**Results for crystals with the rock-salt structure, Fermi velocity and Drude plasma energy**

With PBE in FLEUR, the Fermi velocity and Drude plasma energy were calculated for 14 crystals with the rock-salt structure. The results are listed in the table. For the structures, an earlier relaxation with PBEsol was used.

```
crystal  mean Fermi velocity (×10⁵ m/s)  Drude plasma energy (eV)
HfN                                11.0                      9.29
ZrN                                10.3                      8.91
TaC                                 9.7                      8.32
NbC                                 8.2                      7.60
LuS                                 9.5                      7.41
YS                                  9.0                      6.95
ZrB                                 6.5                      6.81
ScS                                 7.4                      6.77
YSe                                 8.5                      6.53
NiI                                 6.2                      6.16
LaS                                 7.1                      5.84
NiH                                 4.3                      5.77
ZrC                                 5.6                      3.18
TiSi                                3.5                      2.38
```

- The Drude plasma energy and the Fermi velocity tend to rise together. A higher Drude plasma energy is mostly found with a higher Fermi velocity.
- One exception is NbC compared with YS: NbC has the higher Drude plasma energy of the two (7.60 eV against 6.95 eV), yet its Fermi velocity is lower (8.2 ×10⁵ m/s against 9.0 ×10⁵ m/s).
- ZrB and YSe form a further exception. Drude plasma energy: 6.81 eV for ZrB, 6.53 eV for YSe. So the higher Drude plasma energy belongs to ZrB. Fermi velocity: 6.5 ×10⁵ m/s for ZrB, 8.5 ×10⁵ m/s for YSe. Against the tendency, the Fermi velocity of ZrB is lower.
- No steady rise or fall in Fermi velocity is found down the group: ScS 7.4 ×10⁵ m/s, YS 9.0 ×10⁵ m/s, LaS 7.1 ×10⁵ m/s. Only one element is changed.
- The Fermi velocity ranges from 3.5 ×10⁵ m/s for TiSi to 11.0 ×10⁵ m/s for HfN.